### Calculated values of maximum zone-centre phonon frequency without LO shift and lattice thermal conductivity at 300 K for crystals that contain aluminium

The table lists 10 crystals that contain aluminium together with their maximum zone-centre phonon frequency without LO shift and lattice thermal conductivity at 300 K, calculated with PBEsol in the unnamed code.

```
crystal     structure  max. phonon at Γ, no LO shift (cm⁻¹)  lattice thermal conductivity at 300 K (W/(m K))
AlN         NiAs type                                   786                                             52.4
Al5InP6          P3m1                                   468                                             32.1
Al3InP4          Pmm2                                   438                                             26.6
AlGa3P4          Amm2                                   437                                             49.3
AlIn4As2P3        R3m                                   424                                             16.8
Al3SbAsP         P3m1                                   415                                             26.6
AlGa2InP4        Amm2                                   413                                             34.3
Al5InAs6         C222                                   375                                             23.1
AlGaBiAs         P3m1                                   341                                              4.7
Al5InSb6         P3m1                                   323                                             13.5
```

Crystals with a higher maximum zone-centre phonon frequency without LO shift tend to have a higher lattice thermal conductivity at 300 K as well. A counterexample is provided by Al3InP4 and AlGa2InP4. The maximum zone-centre phonon frequency without LO shift is 438 cm⁻¹ for Al3InP4 and 413 cm⁻¹ for AlGa2InP4, so that of Al3InP4 is higher. The lattice thermal conductivity at 300 K is 26.6 W/(m K) for Al3InP4 and 34.3 W/(m K) for AlGa2InP4, so that of Al3InP4 is lower.

Although the maximum zone-centre phonon frequency without LO shift of Al3InP4 (438 cm⁻¹) is close to that of AlGa3P4 (437 cm⁻¹), their lattice thermal conductivity at 300 K differs markedly: 26.6 W/(m K) against 49.3 W/(m K). The highest maximum zone-centre phonon frequency without LO shift in the table belongs to AlN, with 786 cm⁻¹, and the lowest to Al5InSb6, with 323 cm⁻¹.